## Computed mean nearest-neighbour distance, effective electron mass and minimum direct gap for crystals of space group R32

For 12 crystals of space group R32, the table gives the mean nearest-neighbour distance, effective electron mass and minimum direct gap as PBEsol calculations in Quantum ESPRESSO yield them. Unlike the other columns, the mean atomic mass needs no calculation, since the formula fixes it.

```
crystal     mean nearest-neighbour distance (Å)  electron mass (mₑ)  mean atomic mass (u)  minimum direct gap (eV)
ZnSnO3                                   2.0302                 0.2                  46.4                     1.24
LiP2HO6                                  1.6429                 0.4                  16.6                     3.43
KZn2BO3F2                                1.7664                 0.5                  29.6                     3.86
KBe2BO3F2                                1.5934                 0.6                  17.1                     6.23
Na2NbAsO6                                1.8451                 0.6                  31.0                     1.95
MgHfO3                                   2.0421                 0.7                  50.2                     4.73
SrAl2B2Se7                               2.1216                 0.7                  59.7                     1.91
SrLa2TiO6                                2.0831                 1.0                  50.9                     2.25
SrY2TiO6                                 2.0232                 1.0                  40.9                     2.40
BaZrAl2O6                                1.9954                 1.1                  37.9                     3.11
Na2NbPO6                                 1.7735                 1.1                  26.6                     2.43
Y2TiPbO6                                 2.0297                 2.3                  52.9                     1.69
```

SrAl2B2Se7 has the largest mean nearest-neighbour distance in the table, 2.1216 Å, and KBe2BO3F2 the smallest, 1.5934 Å. The mean atomic mass and the mean nearest-neighbour distance mostly rise together in this table. Y2TiPbO6 and MgHfO3 run against this trend: Y2TiPbO6 has the higher mean atomic mass (52.9 u against 50.2 u), yet its mean nearest-neighbour distance is smaller, 2.0297 Å against 2.0421 Å.